We calculated the maximum atomic spin moment and maximum gap near the Fermi level of 12 point defects in crystals that contain oxygen with PBEsol, using CP2K 2026.2. The table collects the results. Structure relaxation was done separately, with r2SCAN.

| crystal | crystal structure | defect | max. spin moment of an atom (μB) | max. gap near the Fermi level (eV) |
|---|---|---|---|---|
| La2O3 | P-3m1 | F interstitial, cell of 31 atoms | 0.1 | 4.0 |
| ScNbO4 | P2/c | Ca-doped, cell of 24 atoms | 0.1 | 3.5 |
| LaTaO4 | P2_1/c | W-doped, cell of 24 atoms | 0.7 | 2.8 |
| LuYTa2O8 | C2 | Ta interstitial, cell of 25 atoms | 0.5 | 2.4 |
| La2TaNbO8 | P2 | Ta interstitial, cell of 25 atoms | 0.5 | 2.3 |
| Zr2HfTiO8 | I-4 | V-doped, cell of 48 atoms | 1.0 | 2.2 |
| LiNbO3 | R3c | Re-doped, cell of 40 atoms | 1.4 | 2.1 |
| BiVO4 | I4_1/a | middle pair of Cl dopants, cell of 24 atoms | 1.0 | 1.7 |
| ZnSiO3 | Imm2 | 5.56% N | 0.8 | 1.6 |
| TiO2 | P2_1/c | Ti vacancy, cell of 23 atoms | 0.9 | 1.5 |
| SrTiO3 | I4/mcm | Ir-doped, cell of 40 atoms | 0.6 | 0.9 |
| BiFeO3 | R3c | Pt-doped, cell of 40 atoms | 3.9 | 0.7 |

Crystals with a larger maximum gap near the Fermi level mostly have a smaller maximum atomic spin moment. V-doped Zr2HfTiO8 and Ir-doped SrTiO3 go against this. V-doped Zr2HfTiO8 has the larger maximum gap near the Fermi level, 2.2 eV to 0.9 eV, while its maximum atomic spin moment of 1.0 μB is larger than the 0.6 μB of Ir-doped SrTiO3. A further exception is Re-doped LiNbO3 compared with the Ti vacancy in TiO2. By maximum gap near the Fermi level, Re-doped LiNbO3 comes out ahead with 2.1 eV against 1.5 eV. Its maximum atomic spin moment is nonetheless larger, 1.4 μB against 0.9 μB.